Formation energy and volume per atom across crystals of three elements

Here are formation energy and volume per atom for 16 crystals of three elements. None of these are measured. They were calculated with MS-PBEl in VASP.

```
crystal          structure  formation energy (eV/atom)  volume per atom (Å³)
LaAgO3    cubic perovskite                      -1.480                13.597
Ga4Sb3P              P-43m                      -0.158                26.633
Ti2TaSi2            P4/mbm                      -0.713                15.288
RuWN2                 P3m1                       0.366                11.350
Ti2WSi2             P4/mbm                      -0.631                14.748
Nb2CoSi2              Immm                      -0.660                14.008
KScS2                 R-3m                      -1.824                23.851
Zn2Ni6C              Fm-3m                      -0.128                10.540
ZrTiN2               P-6m2                      -1.559                10.874
TiNbAl4               Amm2                      -0.397                16.034
TaNbAl6             P4/nmm                      -0.376                15.864
TaVAl6              P4/mmm                      -0.303                15.282
Hf2GeN4              I-42d                      -0.967                12.732
ZrMoN2               P-6m2                      -0.751                10.974
WMoN2                 P3m1                       0.080                11.715
Ta6CN2               P-31m                      -0.741                13.384
```

Volume per atom does not tell us much about formation energy here. There is no clear pattern. Split the table in two. The 3 crystals that contain tungsten have a mean formation energy of -0.062 eV/atom. The rest have a mean of -0.774 eV/atom.